For 10 films that contain germanium, density of states near the Fermi level and work function were calculated with r2SCAN in GPAW and are tabulated below. The underlying crystal structures were obtained by relaxation with PBEsol.

| crystal | crystal structure | film | DOS within 0.2 eV of the Fermi level (states/eV per atom) | work function (eV) |
|---|---|---|---|---|
| RuGe2(111) | – | 14 Å, Ge at the surface | 0.636 | 4.72 |
| ZrNiGe2(100) | Pmn2_1 | 5.9 Å | 0.522 | 4.22 |
| TiGe2(010) | Fddd | 10.7 Å | 0.460 | 4.66 |
| SrNi2Ge2(101) | I4/mmm | 11.5 Å | 0.623 | 4.47 |
| BeGeAs2(11-20) | R3m | 5.7 Å | 0.247 | 5.52 |
| PdGe(100) | Pnma | 11.4 Å | 0.381 | 4.73 |
| TiSiGe(001) | C2/c | 4.3 Å | 0.652 | 3.82 |
| YCu2Ge2(100) | I4/mmm | 8.0 Å | 0.434 | 4.26 |
| Al2Pt3Ge(001) | – | 7 Å, Ge at the surface | 0.345 | 4.67 |
| NiPtSiGe(110) | P4mm | 9.4 Å | 0.222 | 4.76 |

The density of states near the Fermi level is highest for TiSiGe(001), at 0.652 states/eV per atom, and lowest for NiPtSiGe(110), at 0.222 states/eV per atom. Crystals with a larger work function mostly have a lower density of states near the Fermi level. One departure: RuGe2(111) exceeds YCu2Ge2(100) in work function (4.72 eV against 4.26 eV), while its density of states near the Fermi level of 0.636 states/eV per atom is higher than the 0.434 states/eV per atom of YCu2Ge2(100). RuGe2(111) and Al2Pt3Ge(001) match closely in work function, at 4.72 eV and 4.67 eV, yet their densities of states near the Fermi level are 0.636 states/eV per atom and 0.345 states/eV per atom.